# Calculated density and volume per atom of crystals of three elements

The table lists the density and volume per atom of 10 crystals of three elements, calculated with MACE-MPA-0 in MACE. Mean atomic masses are taken from the formulas, while all other values are calculated.

```
crystal,structure,density (g/cm³),volume per atom (Å³),mean atomic mass (u)
Ti4CrN5,R-3m,5.57,9.34,31.35
CrMoN2,Cm,7.95,9.19,43.99
ZnCdTe2,Pmn2_1,5.42,33.17,108.25
La5LuO9,Cm,6.90,16.26,67.57
LiGdSe2,R-3m,5.61,23.82,80.53
Hg2PBr,R-3m,8.44,25.20,128.01
MnCd3S4,Pmm2,4.29,25.16,65.05
Ni4Ag5Sn3,P3m1,9.49,16.48,94.19
Ca3ZnO4,Cmmm,3.95,13.13,31.20
SnSeO,Cm,5.66,20.89,71.23
```

Where the volume per atom is larger, the mean atomic mass is usually higher too. MnCd3S4 has a larger volume per atom than Ni4Ag5Sn3 (25.16 Å³ against 16.48 Å³), yet its mean atomic mass is lower: 65.05 u against 94.19 u. Of all entries, ZnCdTe2 has the largest volume per atom, 33.17 Å³, and CrMoN2 the smallest, 9.19 Å³.